For 10 crystals of space group R-3m we ran PBEsol calculations in the unnamed plane-wave code. The table shows the resulting density, mean nearest-neighbour distance and formation energy. We list the mean atomic mass for reference. It is obtained from the formula alone.

| crystal | mean atomic mass (u) | density (g/cm³) | mean nearest-neighbour distance (Å) | formation energy (eV/atom) |
|---|---|---|---|---|
| Zr2Hf2NbO10 | 52.8 | 8.250 | 2.1713 | -3.26 |
| RePbF6 | 63.4 | 7.636 | 2.0472 | -2.12 |
| Sc3AlN4 | 27.2 | 4.333 | 2.1737 | -1.84 |
| Li2HCl | 12.6 | 1.641 | 2.2915 | -1.07 |
| Y2HfB6 | 46.8 | 7.019 | 2.0851 | -0.75 |
| ErZrC2 | 70.6 | 8.634 | 2.3651 | -0.43 |
| Ti3Co4Rh | 60.3 | 8.155 | 2.3825 | -0.41 |
| CuAgBr2 | 82.8 | 6.732 | 2.6865 | -0.27 |
| RbCd4P3 | 78.5 | 5.325 | 2.6902 | -0.18 |
| Ir3Ru4 | 140.1 | 17.051 | 2.6661 | 0.00 |

On the whole, a larger mean nearest-neighbour distance goes with a higher formation energy in this table. Expect some exceptions. An example that breaks the pattern: Sc3AlN4 (mean nearest-neighbour distance 2.1737 Å, formation energy -1.84 eV/atom) and Y2HfB6 (mean nearest-neighbour distance 2.0851 Å, formation energy -0.75 eV/atom). Although the mean nearest-neighbour distance of Sc3AlN4 is larger, its formation energy is lower.